For 6 crystals that contain cadmium, effective electron mass, band gap and effective hole mass were calculated with revPBE in FLEUR. The table sums up what came out. We did not relax the structures in this step. That had already been done with PBEsol.

| crystal | electron mass (mₑ) | band gap (eV) | hole mass (mₑ) |
|---|---|---|---|
| MgCdSn2O6 (R3) | 0.2 | 1.9 | 2.2 |
| ZnCdSn2O6 (R3) | 0.2 | 1.4 | 2.5 |
| BeCdSeS (P3m1) | 0.2 | 1.2 | 0.4 |
| Zn3CdTe4 (Cm) | 0.1 | 1.2 | 0.2 |
| CaCd2P2 (P-3m1) | 0.1 | 1.1 | 0.2 |
| ZnCdTe2 (P3m1) | 0.1 | 1.0 | 0.2 |

In most cases a larger effective hole mass goes along with a larger band gap. Compare ZnCdSn2O6 with MgCdSn2O6: ZnCdSn2O6 has the larger effective hole mass, 2.5 mₑ against 2.2 mₑ, and still its band gap is smaller, 1.4 eV against 1.9 eV. The largest band gap in the table belongs to MgCdSn2O6, at 1.9 eV, and the smallest to ZnCdTe2, at 1.0 eV. As usual with this kind of calculation, it is not clear that every crystal here can be made. Some exist only on paper.